### Calculated surface energy and work function for films with (001) faces

The table lists 8 films with (001) faces with their surface energy and work function, calculated with PBE in GPAW.

```
crystal        crystal structure    film  surface energy (J/m²)  work function (eV)
FeB(001)                    Cmcm   5.9 Å                   3.02                4.97
Nb4AlTe8(001)              F-43m  16.9 Å                   0.25                4.81
AlCu3(001)                  Pmmn   4.6 Å                   1.22                4.69
ScSb(001)              rock salt  17.6 Å                   0.53                4.31
Sn(001)                     Cmce   9.7 Å                   0.30                4.00
Nb(001)                      bcc  13.2 Å                   2.30                3.58
Nb4N5(001)                  I4/m   8.6 Å                   1.30                3.29
CaC2(001)                   Cmcm   4.8 Å                   1.41                2.43
```

Among these crystals, Nb4AlTe8(001) has the lowest surface energy, 0.25 J/m², while that of FeB(001) is highest, 3.02 J/m². No clear link between work function and surface energy can be seen in these values.